Calculated formation energy, maximum zone-centre phonon frequency without LO shift, volume per atom and Young's modulus for crystals of three elements

This entry holds the formation energy, maximum zone-centre phonon frequency without LO shift, volume per atom and Young's modulus of 9 crystals of three elements, as calculated with MACE-MPA-0 in MACE 0.3.16.

| crystal | structure | formation energy (eV/atom) | max. phonon at Γ, no LO shift (cm⁻¹) | volume per atom (Å³) | Young's modulus (GPa) |
|---|---|---|---|---|---|
| ZrSnH4 | R-3m | -0.151 | 1334 | 9.693 | 116.89 |
| TiNbN2 | Pmm2 | -1.259 | 554 | 10.369 | 375.64 |
| Ga3RuC4 | Immm | 0.678 | 899 | 10.963 | 107.94 |
| CoIr3Si4 | Pm | -0.655 | 448 | 13.788 | 228.15 |
| Pd2RhIr | C2/m | 0.103 | 211 | 14.684 | 274.14 |
| TiTaAl2 | P4/mmm | -0.316 | 284 | 16.448 | 171.57 |
| Mg3AsP | Cmme | -0.481 | 326 | 22.898 | 69.60 |
| In6P5N | P31m | -0.146 | 437 | 24.259 | 74.09 |
| Tl2ICl | P4/mmm | -0.931 | 63 | 41.078 | 16.90 |

The highest maximum zone-centre phonon frequency without LO shift in the table belongs to ZrSnH4 (1334 cm⁻¹), the lowest to Tl2ICl (63 cm⁻¹). Crystals with a higher maximum zone-centre phonon frequency without LO shift tend to have a smaller volume per atom, though not in every case. For In6P5N and Pd2RhIr the order is different: In6P5N has the higher maximum zone-centre phonon frequency without LO shift (437 cm⁻¹ versus 211 cm⁻¹), while its volume per atom (24.259 Å³) is larger than that of Pd2RhIr (14.684 Å³).